Bulk modulus, Debye temperature and band gap across crystals of space group I-42m

For 7 crystals of space group I-42m, bulk modulus, Debye temperature and band gap were calculated with PBEsol using the unnamed code. The results are tabulated below.

| crystal | bulk modulus (GPa) | elastic Debye temperature (K) | band gap (eV) |
|---|---|---|---|
| Zr3GeO8 | 215 | 499.64 | 4.06 |
| KMg2InS4 | 34 | 236.85 | 2.29 |
| Ga2HgTe4 | 33 | 167.53 | 0.34 |
| AlCd2AuSe4 | 60 | 182.76 | 0.15 |
| Li2HgPbTe4 | 26 | 112.48 | 0.00 |
| ZnCu2GeTe4 | 56 | 222.13 | 0.00 |
| Cu2HgSiSe4 | 69 | 237.35 | 0.00 |

In most cases, the Debye temperature increases as the bulk modulus does. The trend does not hold for AlCd2AuSe4 and KMg2InS4. With 60 GPa against 34 GPa, the bulk modulus of AlCd2AuSe4 is higher, while its Debye temperature, 182.76 K against 236.85 K, is lower. Separating the 3 crystals that contain tellurium gives a mean bulk modulus of 38 GPa for them and 94 GPa for the rest.

The band gaps here come from PBEsol, which usually gives smaller values than measurement.